The data set covers 11 crystals that contain iridium. For each of them the bulk modulus and shear modulus were calculated in UPET with PET-MAD-S 1.6, and the results are listed in the table. Calculations of this kind do not show whether all of these crystals can actually be made, and some of them exist only on paper.

```json
[
  {"crystal": "Sr2Ta2GaIr4", "structure": "C2/m", "bulk modulus (GPa)": 109.16, "shear modulus (GPa)": 39.21},
  {"crystal": "ZnIr2Si2", "structure": "P-3m1", "bulk modulus (GPa)": 191.45, "shear modulus (GPa)": 63.79},
  {"crystal": "AgIrTe4", "structure": "P2_1/c", "bulk modulus (GPa)": 62.39, "shear modulus (GPa)": 25.34},
  {"crystal": "IrWO6", "structure": "P4/mmm", "bulk modulus (GPa)": 223.50, "shear modulus (GPa)": 118.08},
  {"crystal": "MgZrAlIr", "structure": "F-43m", "bulk modulus (GPa)": 132.68, "shear modulus (GPa)": 59.35},
  {"crystal": "CuPdIr2B2", "structure": "Cc", "bulk modulus (GPa)": 220.27, "shear modulus (GPa)": 78.18},
  {"crystal": "TaIrSi2", "structure": "Pmn2_1", "bulk modulus (GPa)": 213.07, "shear modulus (GPa)": 41.90},
  {"crystal": "ScIrAs", "structure": "P-62m", "bulk modulus (GPa)": 155.13, "shear modulus (GPa)": 65.17},
  {"crystal": "HfTiIr2Si4", "structure": "Pm", "bulk modulus (GPa)": 126.86, "shear modulus (GPa)": 43.82},
  {"crystal": "Ti2IrMoSi4", "structure": "Pm", "bulk modulus (GPa)": 166.32, "shear modulus (GPa)": 64.11},
  {"crystal": "HfIrSi2", "structure": "Pmn2_1", "bulk modulus (GPa)": 170.88, "shear modulus (GPa)": 63.15}
]
```

As a rule, though not without exceptions, the crystals whose bulk modulus is higher are also those whose shear modulus is higher. Set against ScIrAs, TaIrSi2 breaks the pattern: with 213.07 GPa its bulk modulus is higher than the 155.13 GPa of ScIrAs, but with 41.90 GPa its shear modulus is lower than the 65.17 GPa of ScIrAs. Of all entries, IrWO6 has the highest shear modulus, at 118.08 GPa, while AgIrTe4 has the lowest shear modulus, at 25.34 GPa.